Calculations with LDA, run in Elk, supplied the Fermi velocity and density of states near the Fermi level of the 7 crystals of the NiAs type collected in the table below. The geometry of each crystal came from an earlier relaxation with PBE, a method other than the one used for the values here. One column stands apart: the mean atomic mass is read off the formula, not obtained from the calculations.

```
crystal,mean atomic mass (u),mean Fermi velocity (×10⁵ m/s),DOS within 0.2 eV of the Fermi level (states/eV per atom)
MoC,54.0,3.719,0.386
MoAs,85.4,4.995,0.541
MoP,63.5,5.819,0.445
AlAs,51.0,6.766,0.208
MoN,55.0,6.879,0.472
GaP,50.3,7.326,0.395
GeSn,95.7,9.682,0.526
```

AlAs has the lowest density of states near the Fermi level in the table (0.208 states/eV per atom), and MoAs the highest (0.541 states/eV per atom). As a rule, crystals with a higher mean atomic mass here also have a higher density of states near the Fermi level, though the pattern is not without exceptions. Not every crystal follows suit. Although MoC exceeds GaP in mean atomic mass, with 54.0 u against 50.3 u, its density of states near the Fermi level of 0.386 states/eV per atom is lower than that of GaP, which is 0.395 states/eV per atom. Replacing a single element with the next one down its group does not change the density of states near the Fermi level in one consistent direction: MoN 0.472 states/eV per atom, MoP 0.445 states/eV per atom, MoAs 0.541 states/eV per atom.